The table below lists the formation energy, density and volume per atom of 11 crystals that contain cobalt, calculated with TPSS in VASP. The mean atomic mass is derived from the formula alone and is included for reference.

```
crystal           formation energy (eV/atom)  density (g/cm³)  volume per atom (Å³)  mean atomic mass (u)
CoNiIrW (Pmmm)                         −0.09           16.301                  12.6                 123.4
TaCoNiIr (Pmmm)                        −0.43           15.622                  13.0                 122.7
MnCoPdPt (P4mm)                        −0.06           12.690                  13.6                 103.8
CoNiIrMo (Pmmm)                        −0.07           13.385                  12.6                 101.4
NbCoNiIr (Pmmm)                        −0.33           12.722                  13.1                 100.7
MnFeCoPt (P4mm)                        −0.14           11.726                  12.9                  91.2
Mn2CoPt (P4/mmm)                       −0.21           11.490                  13.1                  91.0
TiCoNiIr (Pmmm)                        −0.50           11.918                  12.5                  89.4
ZrHfCo4 (F-43m)                        −0.34           10.603                  13.2                  84.2
Mn2CoPd (P4/mmm)                       −0.11            8.699                  13.1                  68.8
CoS (NiAs type)                        −0.26            6.099                  12.4                  45.5
```

The formation energy does not appear to follow the volume per atom in any consistent way here. At 13.6 Å³, the volume per atom of MnCoPdPt is the largest in the set. At the other end, CoS has a volume per atom of 12.4 Å³. For the 4 entries that contain manganese, the mean volume per atom comes to 13.2 Å³. For all other entries it is 12.8 Å³.